Density, isotopically pure lattice thermal conductivity at 300 K and maximum zone-centre phonon frequency without LO shift of crystals of space group Imm2

Here we have 13 crystals of space group Imm2, and for each one the table lists the density, isotopically pure lattice thermal conductivity at 300 K and maximum zone-centre phonon frequency without LO shift, all calculated with r2SCAN in the unnamed code.

| crystal | density (g/cm³) | lattice thermal conductivity at 300 K, single isotopes (W/(m K)) | max. phonon at Γ, no LO shift (cm⁻¹) |
|---|---|---|---|
| Cd2HgTe3 | 6.33 | 1.5 | 149 |
| Cu2SnS3 | 4.74 | 6.4 | 350 |
| Cu2SnTe3 | 6.06 | 7.8 | 185 |
| Zn2CdSe3 | 5.40 | 8.0 | 216 |
| In5Sb3As2 | 5.58 | 11.1 | 213 |
| Ga2InSb3 | 5.56 | 16.1 | 216 |
| AlGaInAs3 | 4.91 | 21.6 | 365 |
| Al2Ga3As5 | 4.64 | 34.0 | 368 |
| Al2Ga3P5 | 3.41 | 43.5 | 451 |
| AlGa2AsP2 | 3.97 | 44.0 | 432 |
| Al5SbAs4 | 3.84 | 47.2 | 368 |
| Ga2InP3 | 4.38 | 50.5 | 380 |
| SiGe5 | 4.85 | 53.4 | 395 |

Nothing in the table has a density above that of Cd2HgTe3, 6.33 g/cm³, or below that of Al2Ga3P5, 3.41 g/cm³. On the whole, maximum zone-centre phonon frequency without LO shift and density pull in opposite directions, in the sense that crystals whose maximum zone-centre phonon frequency without LO shift is higher mostly have a lower density. Not every pair fits. With 395 cm⁻¹, SiGe5 has a higher maximum zone-centre phonon frequency without LO shift than Al5SbAs4 (368 cm⁻¹), and still its density of 4.85 g/cm³ is higher than that of Al5SbAs4, 3.84 g/cm³. Averaging the density over the 3 crystals that contain phosphorus gives 3.92 g/cm³. Over the others it gives 5.19 g/cm³.